The Debye temperature, Young's modulus, mean nearest-neighbour distance and elastic constant C44 of crystals of two elements

The table below holds the Debye temperature, Young's modulus, mean nearest-neighbour distance and elastic constant C44 of 16 crystals of two elements. All values were calculated with rev-vdW-DF2 in CP2K.

```
crystal,structure,elastic Debye temperature (K),Young's modulus (GPa),mean nearest-neighbour distance (Å),C44 (GPa)
InSb,zinc blende,180.47,45.2,2.88,22.4
YCd3,Fm-3m,200.13,59.7,3.10,35.6
SrTe,rock salt,210.97,54.0,3.34,15.1
RbF,rock salt,232.49,38.4,2.83,10.2
GeSn,zinc blende,238.96,66.9,2.70,33.7
ScPt,CsCl type,256.43,121.8,2.84,58.5
BaAl2,cubic Laves,303.40,73.7,3.19,30.9
GeS,R3m,314.31,70.4,2.57,40.0
SiSn,zinc blende,315.14,89.7,2.63,45.4
GaRu,CsCl type,412.53,237.1,2.62,107.6
BSb,zinc blende,465.89,195.8,2.29,101.8
TaC,rock salt,589.37,562.8,2.22,187.2
GaN,zinc blende,601.03,253.4,1.97,144.1
SnC3,P-4m2,616.11,258.5,1.82,69.7
GeO2,rutile,719.24,318.0,1.91,130.4
BN,zinc blende,1883.52,849.0,1.57,441.1
```

Crystals with a higher Young's modulus tend to have a higher Debye temperature as well. An exception is YCd3: its Young's modulus is higher than that of RbF (59.7 GPa against 38.4 GPa), yet its Debye temperature is lower (200.13 K against 232.49 K). The Debye temperature of BN, 1883.52 K, is the highest in the table, and that of InSb, 180.47 K, is the lowest.